# Computed net spin moment per atom, degree of spin polarisation near the Fermi level and density of states near the Fermi level for crystals that contain gold

The table lists the net spin moment per atom, degree of spin polarisation near the Fermi level and density of states near the Fermi level of 11 crystals that contain gold, calculated with r2SCAN in the unnamed plane-wave code. Before these calculations, all structures had been relaxed with PBEsol.

| crystal | structure | net moment per atom (μB) | degree of spin polarisation (%) | DOS within 0.2 eV of the Fermi level (states/eV per atom) |
|---|---|---|---|---|
| Mn3Au2PtSb3 | P3m1 | 1.6 | 91 | 0.1 |
| Fe6AuPt | P4/mmm | 2.2 | 73 | 1.0 |
| FeNiAu2 | P4/mmm | 1.0 | 71 | 0.9 |
| In3Co4Au | P-6m2 | 1.0 | 62 | 0.8 |
| Fe3CoAuPd | Amm2 | 1.8 | 56 | 0.6 |
| Co2AgAu | P-6m2 | 0.9 | 56 | 0.6 |
| In2Co2Au | P3m1 | 0.6 | 39 | 0.6 |
| TiAu | Pmma | 0.5 | 32 | 0.7 |
| CrAu7 | Fm-3m | 0.6 | 24 | 0.3 |
| Au7Mo | Fm-3m | 0.5 | 23 | 0.4 |
| Al2Co3Au3 | Fmmm | 0.5 | 14 | 0.4 |

Crystals with a larger net spin moment per atom mostly have a higher degree of spin polarisation near the Fermi level as well. Fe3CoAuPd and FeNiAu2 run against this tendency. The net spin moment per atom is 1.8 μB for Fe3CoAuPd and 1.0 μB for FeNiAu2, but the degree of spin polarisation near the Fermi level of Fe3CoAuPd, 56 %, is lower than that of FeNiAu2, 71 %. Of the crystals in the table, 3 contain iron. Their mean net spin moment per atom is 1.7 μB, while the others average 0.8 μB.